The bulk modulus, mean nearest-neighbour distance and shear modulus of 12 crystals of three elements are shown below. They were computed with SIESTA at the optB88-vdW level.

```
crystal                     bulk modulus (GPa)  mean nearest-neighbour distance (Å)  shear modulus (GPa)
ZrTiN2 (P4/mmm)                          256.2                                2.222                162.6
ZnSiN2 (R-3m)                            216.0                                2.012                117.2
HfGeN2 (P4/mmm)                          185.9                                2.295                 84.7
TiZnNi2 (Pmmm)                           174.9                                2.537                 58.0
YGaN2 (R-3m)                             170.5                                2.285                 41.9
SrZnO2 (P4/mmm)                          103.7                                2.197                 57.8
PdPtS2 (R3m)                              64.8                                2.354                 26.1
CdPbP2 (I-42d)                            50.0                                2.622                 22.9
AlIO (Pmmn)                               46.7                                2.184                 29.6
RbHgBr3 (cubic perovskite)                31.0                                3.023                 10.7
AgBiCl4 (C2/m)                            26.4                                2.752                  8.1
Ge3SnS4 (Pm)                              24.9                                2.533                 17.5
```

- Crystals with a larger mean nearest-neighbour distance mostly have a lower shear modulus.
- HfGeN2 and AlIO are an exception. HfGeN2 has the larger mean nearest-neighbour distance (2.295 Å against 2.184 Å). Yet its shear modulus is higher, at 84.7 GPa against 29.6 GPa.
- TiZnNi2 is another exception. Its mean nearest-neighbour distance of 2.537 Å is larger than that of YGaN2 (2.285 Å), yet its shear modulus of 58.0 GPa is higher than the 41.9 GPa of YGaN2.
- A similar mean nearest-neighbour distance does not mean a similar shear modulus. ZrTiN2 and AlIO have a mean nearest-neighbour distance of 2.222 Å and 2.184 Å, but a shear modulus of 162.6 GPa and 29.6 GPa.